# Minimum direct gap, surface energy and ionisation energy of films with (100) faces that contain oxygen

The table lists minimum direct gap, surface energy and ionisation energy for 14 films with (100) faces that contain oxygen, calculated with r2SCAN in VASP 6.6.1.

| crystal | crystal structure | film | minimum direct gap (eV) | surface energy (J/m²) | ionisation energy (eV) |
|---|---|---|---|---|---|
| CaSO4(100) | Cmcm | 10.5 Å | 6.54 | 0.351 | 7.774 |
| SiO2(100) | I4_1/amd | 7.0 Å | 5.48 | 1.383 | 7.450 |
| HfNbNO3(100) | P2_1 | 5.0 Å | 2.92 | 1.353 | 7.232 |
| ThSiO4(100) | I4_1/amd | 10.7 Å | 5.12 | 0.918 | 7.143 |
| Al2O3(100) | C2/m | 22.9 Å | 5.50 | 0.806 | 7.069 |
| PbHBrO(100) | Pnma | 10.9 Å | 3.45 | 0.360 | 6.815 |
| Sc2O3(100) | C2/m | 11.3 Å | 4.27 | 1.131 | 6.799 |
| Zn2CdO3(100) | Cmc2_1 | 10.1 Å | 1.25 | 1.133 | 6.506 |
| Li2GeO3(100) | Cmc2_1 | 9.7 Å | 4.52 | 0.674 | 6.484 |
| TiSiO4(100) | C2/m | 13.3 Å | 2.05 | 1.081 | 6.015 |
| ThSeO(100) | P4/nmm | 6.0 Å | 2.37 | 1.192 | 4.956 |
| CaLaAlO4(100) | I4mm | 9.3 Å | 3.19 | 1.463 | 4.537 |
| KLaTiO4(100) | P4/nmm | 5.7 Å | 2.98 | 1.020 | 4.438 |
| Mg4ZnO5(100) | C2/m | 17.2 Å | 0.61 | 3.346 | 4.438 |

Where the minimum direct gap is larger, the ionisation energy is usually higher too. Li2GeO3(100) does not fit this trend. Its minimum direct gap is larger than that of HfNbNO3(100) (4.52 eV against 2.92 eV), yet its ionisation energy is lower (6.484 eV against 7.232 eV).